## Density of states near the Fermi level and defect formation energy of point defects in crystals that contain tungsten

For 18 point defects in crystals that contain tungsten, the density of states near the Fermi level and defect formation energy shown below come from calculations with PBEsol, run in Quantum ESPRESSO.

```
crystal      crystal structure                                                      defect  DOS within 0.4 eV of the Fermi level (states/eV per atom)  defect formation energy (eV)
TiTaWN3                   P3m1          N vacancy (next to 3 Ta and 3 W), cell of 23 atoms                                                      0.473                         3.959
TaWMoP3                   P3m1                         Ta-on-Mo antisite, cell of 24 atoms                                                      0.380                        -0.534
TiWSi4                    F222   Si vacancy (next to 9 Si, 3 Ti and 2 W), cell of 35 atoms                                                      0.336                         1.723
Zr3W2Si3              P6_3/mcm                          Zr-on-W antisite, cell of 32 atoms                                                      0.546                        -0.489
TaWMo4P6                  Pmm2                            H interstitial, cell of 25 atoms                                                      0.395                         0.235
W4MoN5                   P-6m2                   N vacancy (site 3 of 3), cell of 39 atoms                                                      0.456                        -0.037
W2Mo2Si5Ge3                 Pm  Si-on-W antisite (next to 4 Ge and 6 Si), cell of 24 atoms                                                      0.329                         4.069
Pt6WMo2                   C2/m        Pt vacancy (next to 5 Mo and 7 Pt), cell of 26 atoms                                                      0.593                         2.589
TaWMo2Si8                 Pmmm  Si vacancy (next to 4 Mo, 5 Si and 1 Ta), cell of 23 atoms                                                      0.347                         3.224
TaWMo2N4                  P3m1                            C interstitial, cell of 33 atoms                                                      0.340                         4.323
TaWN2                     Imm2                                 W vacancy, cell of 31 atoms                                                      0.225                        -1.665
WSiGe                     I4mm                          W-on-Ge antisite, cell of 27 atoms                                                      0.327                         2.854
TaW6Mo                    P2/m                         Mo-on-Ta antisite, cell of 32 atoms                                                      0.451                         0.190
TiTaWC3                   Imm2                   C vacancy (site 3 of 3), cell of 29 atoms                                                      0.362                         0.057
W2MoSi5Ge                 I4mm           Mo-on-Si antisite (site 3 of 5), cell of 36 atoms                                                      0.282                         3.520
WP                     WC type                                 P vacancy, cell of 35 atoms                                                      0.462                         1.932
WMoAsP3                     Cm                                Mo vacancy, cell of 35 atoms                                                      0.250                         3.297
TiWO4                  P-42_1m                                 W vacancy, cell of 23 atoms                                                      0.225                         1.128
```

No clear pattern links density of states near the Fermi level and defect formation energy among these crystals. For defect formation energy, the 3 crystals that contain germanium average 3.481 eV, against 1.329 eV for the others.

Energies of the defects, all neutral, are given for atoms exchanged with the pure elements.